### Calculated mean nearest-neighbour distance and maximum zone-centre phonon frequency without LO shift of crystals that contain silicon

For 14 crystals that contain silicon, the mean nearest-neighbour distance and maximum zone-centre phonon frequency without LO shift given below were obtained from HSE06 calculations performed with the unnamed plane-wave code.

```
crystal                mean nearest-neighbour distance (Å)  max. phonon at Γ, no LO shift (cm⁻¹)
PdPtSi (half-Heusler)                                2.457                                 320.2
Si3Sb4 (P6_3/m)                                      2.612                                 357.0
NbMoSi4 (C2/m)                                       2.621                                 409.4
VMoSi4 (C2/m)                                        2.553                                 434.1
TiSi (NiAs type)                                     2.650                                 437.9
NiIrSi2 (Pmc2_1)                                     2.320                                 455.1
TiSi (Pnma)                                          2.467                                 472.9
VSi2 (Cmcm)                                          2.439                                 474.4
TiSi2 (Cmcm)                                         2.486                                 476.4
ZnAg2SiSe2S2 (C2)                                    2.312                                 499.9
VSi2 (Fddd)                                          2.439                                 507.9
CaSiF6 (Fm-3m)                                       1.760                                 719.1
HfMoSi2C4 (P3m1)                                     1.945                                 783.9
SiC (R3m)                                            1.882                                 978.9
```

For most of the crystals, a larger mean nearest-neighbour distance goes together with a lower maximum zone-centre phonon frequency without LO shift. An exception is TiSi (NiAs type): its mean nearest-neighbour distance (2.650 Å) is larger than that of PdPtSi (2.457 Å), yet its maximum zone-centre phonon frequency without LO shift (437.9 cm⁻¹) is higher than that of PdPtSi (320.2 cm⁻¹). Of all entries, SiC shows the highest maximum zone-centre phonon frequency without LO shift, 978.9 cm⁻¹, and PdPtSi the lowest, 320.2 cm⁻¹.